## The density of states near the Fermi level, lattice parameter a and density of crystals of space group P6/mmm that contain tin compared

For this exercise we take 8 crystals of space group P6/mmm that contain tin and tabulate their density of states near the Fermi level, lattice parameter a and density, values that were calculated with PBE using VASP 6.6.1. The mean atomic mass is fixed by the formula, so it is not among the calculated results.

\begin{tabular}{lrrrr}
\hline
crystal & DOS within 0.2 eV of the Fermi level (states/eV per atom) & a (Å) & density (g/cm³) & mean atomic mass (u) \\
\hline
SnC6 & 0.251 & 4.247 & 2.627 & 27 \\
Ge2Sn & 0.461 & 4.977 & 6.600 & 88 \\
LaCu3Sn2 & 0.510 & 5.826 & 7.672 & 94 \\
LaFe3Sn2 & 0.989 & 5.647 & 7.720 & 91 \\
FeSn & 0.802 & 5.293 & 8.036 & 87 \\
LaNi3Sn2 & 1.028 & 5.728 & 8.064 & 92 \\
LaRu3Sn2 & 1.118 & 5.826 & 9.209 & 113 \\
LaOs3Sn2 & 1.177 & 5.749 & 12.843 & 158 \\
\hline
\end{tabular}

If we order the crystals by density of states near the Fermi level, the density mostly increases along the list, so a higher density of states near the Fermi level tends to come with a higher density. LaFe3Sn2 and FeSn go against this tendency. LaFe3Sn2 has the higher density of states near the Fermi level (0.989 states/eV per atom against 0.802 states/eV per atom), yet its density is lower: 7.720 g/cm³ against 8.036 g/cm³. The density of states near the Fermi level is highest for LaOs3Sn2, at 1.177 states/eV per atom, and lowest for SnC6, at 0.251 states/eV per atom.

With PBE, volumes tend to come out slightly larger than measured, and densities accordingly slightly too low.